Films that contain sulfur: calculated band gap, ionisation energy and electron affinity

We report the band gap, ionisation energy and electron affinity of 10 films that contain sulfur, calculated at the RPBE level with GPAW. Structural relaxation was done separately, with PBE.

| crystal | crystal structure | film | band gap (eV) | ionisation energy (eV) | electron affinity (eV) |
|---|---|---|---|---|---|
| BeS(110) | zinc blende | 8.6 Å | 4.74 | 6.412 | 1.68 |
| Ti2SO3(100) | – | 9 Å, S at the surface | 0.23 | 6.202 | 5.97 |
| ZnS(110) | zinc blende | 3.8 Å | 3.15 | 6.070 | 2.92 |
| Zn2SeS(11-20) | P3m1 | 5.9 Å | 2.55 | 5.988 | 3.44 |
| Zn2CdS3(100) | I-4m2 | 5.9 Å | 2.10 | 5.823 | 3.72 |
| PtS(101) | P4_2/mmc | 18.3 Å | 0.38 | 5.337 | 4.96 |
| InCuSeS(11-20) | R3m | 4.0 Å | 1.50 | 5.108 | 3.61 |
| Ge3TeSeS(010) | Cm | 8.0 Å | 0.99 | 4.875 | 3.89 |
| Pb2SeS(11-20) | R-3m | 8.6 Å | 1.37 | 4.653 | 3.29 |
| Cs3Na6B3S2O7(100) | – | 9 Å, S at the surface | 1.67 | 3.208 | 1.54 |

- Crystals with a larger band gap tend to have a smaller electron affinity.
- Zn2CdS3(100) and Pb2SeS(11-20) go against this trend: Zn2CdS3(100) has the larger band gap of the two (2.10 eV against 1.37 eV), yet its electron affinity is larger (3.72 eV against 3.29 eV).
- Among these crystals, BeS(110) has the largest band gap (4.74 eV) and Ti2SO3(100) the smallest (0.23 eV).